# Transverse speed of sound, shear modulus, product of resistivity and mean free path and Poisson's ratio of crystals of space group R-3m that contain platinum

6 crystals of space group R-3m that contain platinum listed. Their transverse speed of sound, shear modulus, product of resistivity and mean free path and Poisson's ratio were calculated with PBEsol, run in VASP.

| crystal | transverse speed of sound (km/s) | shear modulus (GPa) | resistivity × mean free path (×10⁻¹⁶ Ω m²) | Poisson's ratio |
|---|---|---|---|---|
| PtGeO2 | 2.105 | 45.2 | 12.65 | 0.37 |
| CoPtO2 | 3.046 | 109.2 | 19.92 | 0.32 |
| AlPt | 2.219 | 61.9 | 10.57 | 0.35 |
| Ta2Al3Pt | 3.259 | 122.5 | 15.68 | 0.24 |
| AuPt | 1.618 | 53.4 | 8.12 | 0.39 |
| AgPt | 2.023 | 66.1 | 8.74 | 0.35 |

Product of resistivity and mean free path runs from 8.12 ×10⁻¹⁶ Ω m² for AuPt up to 19.92 ×10⁻¹⁶ Ω m² for CoPtO2. Where the transverse speed of sound is higher, the product of resistivity and mean free path is mostly larger as well. One case that does not fit: AlPt against PtGeO2. The transverse speed of sound of AlPt is higher (2.219 km/s against 2.105 km/s). Its product of resistivity and mean free path is smaller (10.57 ×10⁻¹⁶ Ω m² against 12.65 ×10⁻¹⁶ Ω m²).